I calculated the density, mean nearest-neighbour distance and minimum direct gap of 7 crystals of space group C2/m with PBEsol, using VASP, and put the results in the table below.

```
crystal     density (g/cm³)  mean nearest-neighbour distance (Å)  minimum direct gap (eV)
ScAl3N4               3.553                               1.9318                      2.8
Ca2Nb2O7              3.601                               1.9350                      4.1
Sr2TaAlS6             4.546                               2.4948                      0.6
Sc4AlGaN6             4.752                               2.1361                      1.5
Cs2PbSe3              4.891                               2.9184                      0.9
Rb2CaHfSe4            5.169                               2.8731                      1.0
HfAg2PbS4             6.878                               2.6118                      0.4
```

Crystals with a larger minimum direct gap mostly have a lower density, though not in every case. It doesn't hold for every pair. For Rb2CaHfSe4 I get a minimum direct gap of 1.0 eV and a density of 5.169 g/cm³, for Sr2TaAlS6 a minimum direct gap of 0.6 eV and a density of 4.546 g/cm³, so Rb2CaHfSe4 has the larger minimum direct gap but its density is higher. Of all the entries, Ca2Nb2O7 comes out with the largest minimum direct gap (4.1 eV), while the smallest minimum direct gap belongs to HfAg2PbS4 (0.4 eV).